**Calculated density, minimum optical phonon frequency and Debye temperature of crystals that contain indium**

The density, minimum optical phonon frequency and Debye temperature below were calculated for 10 crystals that contain indium with PET-OMAD-S+D3(BJ), using UPET. The mean atomic mass is not a calculated result. It follows from the formula.

```
crystal            mean atomic mass (u)  density (g/cm³)  min. optical phonon at Γ (cm⁻¹)  elastic Debye temperature (K)
NaSrIn3P4 (P-43m)                  64.3              4.1                               62                         200.93
ScGa2In3P6 (Cm)                    59.6              4.3                               35                         278.16
ScAl2InN4 (P-42m)                  33.7              4.6                              173                         569.45
Al3InSb2As2 (C2)                   73.6              4.7                               54                         277.68
AlGaInAs3 (Imm2)                   72.7              5.1                               50                         282.79
In3AsP2 (Imm2)                     80.2              5.2                               55                         266.74
In4SbAs2P (P-42m)                  95.2              5.6                               43                         227.31
AlGaInN3 (P3m1)                    42.3              5.8                               55                         538.55
YSc2InN4 (Cmmm)                    43.7              6.0                              136                         650.92
YScInN3 (Imm2)                     48.5              6.5                              129                         584.36
```

By and large, the crystals with the higher Debye temperature are those with the lower mean atomic mass. Al3InSb2As2 and NaSrIn3P4 break the pattern. The Debye temperature of Al3InSb2As2 is higher (277.68 K against 200.93 K), but its mean atomic mass is higher (73.6 u against 64.3 u). Another exception: YSc2InN4 has a higher Debye temperature than ScAl2InN4 (650.92 K against 569.45 K) and still a higher mean atomic mass (43.7 u against 33.7 u). Mean Debye temperature: 585.82 K for the 4 crystals that contain nitrogen, 255.60 K for the rest. The Debye temperature is highest for YSc2InN4, at 650.92 K, and lowest for NaSrIn3P4, at 200.93 K.

These calculations do not show whether all of these crystals can be made. Some exist only on paper.